The table below lists the elastic constant C13, formation energy and elastic constant C11 of 10 crystals of space group I4/mmm that contain sulfur, calculated with SevenNet-0 in SevenNet 0.13.0.

| crystal | C13 (GPa) | formation energy (eV/atom) | C11 (GPa) |
|---|---|---|---|
| Y2CuS4 | 62 | -1.317 | 170.68 |
| Mg5SeS4 | 52 | -1.368 | 119.82 |
| LiAgS | 17 | -0.687 | 45.86 |
| Sc2SO2 | 54 | -2.936 | 230.36 |
| Nb2S5 | 52 | -0.583 | 118.93 |
| CaMg2Sn2S5 | 35 | -1.089 | 87.72 |
| Nd2CuS4 | 61 | -1.422 | 172.28 |
| La2CuS4 | 58 | -1.569 | 153.86 |
| Mg2HgSn2S5 | 35 | -0.688 | 95.64 |
| Ba2Hf2SO5 | 74 | -3.060 | 292.75 |

The highest formation energy in the table belongs to Nb2S5 (-0.583 eV/atom), the lowest to Ba2Hf2SO5 (-3.060 eV/atom). In general, the formation energy is lower where the elastic constant C11 is higher, with some exceptions. One departure from the trend concerns Nb2S5 and CaMg2Sn2S5. With an elastic constant C11 of 118.93 GPa, Nb2S5 lies above CaMg2Sn2S5 at 87.72 GPa, but its formation energy, -0.583 eV/atom, is higher than that of CaMg2Sn2S5, -1.089 eV/atom.